This table collects calculated minimum direct gaps for 7 crystals that contain zirconium. The calculations were carried out in VASP 6.6.1 with G0W0@PBE. The geometries come from an earlier relaxation with PBEsol. Unlike the other columns, the mean atomic mass comes straight from the formula rather than from the calculations.

| crystal | structure | minimum direct gap (eV) | mean atomic mass (u) |
|---|---|---|---|
| ZrHfPb2Se6 | Cm | 2.16 | 116 |
| ZrHfPb2O6 | R3m | 3.68 | 78 |
| ZrTiPb2O6 | R3m | 3.92 | 65 |
| ZrAl2PbO6 | P4/mmm | 3.94 | 45 |
| ZrO2 | rutile | 5.20 | 41 |
| ZrHfO4 | Pmmn | 5.85 | 56 |
| ZrTiO4 | F-43m | 6.24 | 34 |

Crystals whose mean atomic mass is higher mostly turn out to have a smaller minimum direct gap. ZrHfO4 goes against this. Its mean atomic mass is higher than that of ZrAl2PbO6 (56 u against 45 u), yet its minimum direct gap is larger (5.85 eV against 3.94 eV). Averaged over the 4 crystals that contain lead, the minimum direct gap is 3.42 eV, compared with 5.76 eV for the rest. The minimum direct gap ranges from 2.16 eV for ZrHfPb2Se6 up to 6.24 eV for ZrTiO4.